For 9 crystals of two elements, the density, cohesive energy and volume per atom listed here were calculated with PBEsol, using the unnamed code.

| crystal | structure | density (g/cm³) | cohesive energy (eV/atom) | volume per atom (Å³) |
|---|---|---|---|---|
| SnSe | Cmcm | 6.43 | 3.72 | 25.52 |
| AlCl3 | C2/m | 2.29 | 3.76 | 24.19 |
| Ag2S | Cmcm | 7.07 | 3.21 | 19.39 |
| ZnS | P6_3mc | 4.21 | 3.30 | 19.21 |
| TiS2 | Fd-3m | 3.34 | 5.53 | 18.56 |
| MoS2 | P-3m1 | 5.08 | 5.60 | 17.45 |
| BaF2 | P6_3/mmc | 5.90 | 5.41 | 16.43 |
| NiO2 | R-3m | 4.56 | 4.85 | 11.00 |
| TiO2 | P2_1/c | 4.63 | 7.32 | 9.54 |

Of the crystals listed, TiO2 has the highest cohesive energy, 7.32 eV/atom, and Ag2S the lowest, 3.21 eV/atom. In general, a higher cohesive energy goes with a smaller volume per atom, though not in every case. For SnSe, the cohesive energy of 3.72 eV/atom exceeds the 3.21 eV/atom of Ag2S, yet its volume per atom is larger, 25.52 Å³ against 19.39 Å³, contrary to the trend.